### Results for elemental crystals: volume per atom and density

The table lists volume per atom and density for 10 elemental crystals. I calculated every value with PBE+D3(BJ), running VASP 6.6.1.

```
crystal        volume per atom (Å³)  density (g/cm³)
Sr (fcc)                      51.93             2.80
Zr (hcp)                      22.56             6.71
Pt (hcp)                      15.24            21.26
I (Fmmm)                      37.51             5.62
Ta (P4_2/mnm)                 18.15            16.55
Ge (Cmcm)                     18.51             6.52
Sr (P6_3/mmc)                 52.27             2.78
Sb (Pmmn)                     28.62             7.07
Te (diamond)                  44.19             4.79
Fe (bcc)                      11.04             8.40
```

On the whole, the density falls as the volume per atom rises in this table. Sb doesn't follow this. Its volume per atom is larger than that of Ge (28.62 Å³ against 18.51 Å³), yet its density, 7.07 g/cm³, is higher than the 6.52 g/cm³ of Ge. Although its atoms take up more room, Sb comes out denser than Ge. Its mean atomic mass is 121.76 u, compared with 72.63 u for Ge, and that more than makes up for the larger volume per atom. For Ta and Ge, a similar volume per atom (18.15 Å³, 18.51 Å³) goes with a clearly different density (16.55 g/cm³, 6.52 g/cm³).